Table of crystals that contain oxygen with product of resistivity and mean free path and mean nearest-neighbour distance

Here we collect product of resistivity and mean free path and mean nearest-neighbour distance of 7 crystals that contain oxygen, each value calculated with PBEsol using GPAW.

| crystal | structure | resistivity × mean free path (×10⁻¹⁶ Ω m²) | mean nearest-neighbour distance (Å) |
|---|---|---|---|
| ZrHfCO | P4/mmm | 8.380 | 2.28 |
| Hf2CO | R-3m | 12.141 | 2.26 |
| BaScO3 | cubic perovskite | 12.915 | 2.25 |
| BaTaO3 | cubic perovskite | 14.968 | 2.21 |
| BaNbO3 | cubic perovskite | 15.018 | 2.21 |
| HfMoCO | P3m1 | 22.778 | 2.21 |
| PdRhO2 | R-3m | 25.630 | 2.00 |

The mean nearest-neighbour distance and the product of resistivity and mean free path tend to move in opposite directions: a larger mean nearest-neighbour distance usually comes with a smaller product of resistivity and mean free path. PdRhO2 has the largest product of resistivity and mean free path in the table, at 25.630 ×10⁻¹⁶ Ω m², and ZrHfCO the smallest, at 8.380 ×10⁻¹⁶ Ω m².